Calculations with PBEsol in Quantum ESPRESSO 7.5 provided the ionisation energy, surface energy, band gap and electron affinity for the 9 films that contain hafnium in the following table.

| crystal | crystal structure | film | ionisation energy (eV) | surface energy (J/m²) | band gap (eV) | electron affinity (eV) |
|---|---|---|---|---|---|---|
| HfSnO4(010) | P2_1/c | 9.6 Å | 7.9 | 1.38 | 2.4 | 5.425 |
| ZrHfSe4(100) | I-4m2 | 10.5 Å | 5.8 | 0.31 | 0.5 | 5.292 |
| Hf3TiO8(010) | Immm | 10.1 Å | 7.2 | 1.17 | 2.2 | 5.014 |
| Sr2HfSnO6(100) | I4/m | 8.5 Å | 6.0 | 1.30 | 2.5 | 3.516 |
| HfTiO4(010) | P2_1/m | 3.8 Å | 7.6 | 0.50 | 4.2 | 3.458 |
| HfGeO4(010) | P2_1/m | 7.8 Å | 7.3 | 0.55 | 4.0 | 3.367 |
| BaHfAg2O4(010) | C2/m | 5.1 Å | 4.0 | 0.76 | 1.1 | 2.986 |
| Sr2ZrHfN4(010) | C2/m | 5.0 Å | 2.7 | 2.02 | 0.2 | 2.493 |
| SrHfO3(001) | Pnma | 5.7 Å | 5.3 | 1.24 | 3.3 | 2.038 |

Crystals with a higher ionisation energy mostly have a larger electron affinity as well. Compared with ZrHfSe4(100), HfTiO4(010) has the higher ionisation energy (7.6 eV against 5.8 eV), but its electron affinity, 3.458 eV, is smaller than the 5.292 eV of ZrHfSe4(100). A further exception is found for HfGeO4(010) and Sr2HfSnO6(100): HfGeO4(010) has the higher ionisation energy (7.3 eV against 6.0 eV), yet its electron affinity is smaller, at 3.367 eV compared with 3.516 eV for Sr2HfSnO6(100). Split by whether they contain strontium, the crystals give mean values of ionisation energy of 4.7 eV for the 3 that do and 6.6 eV for those that do not.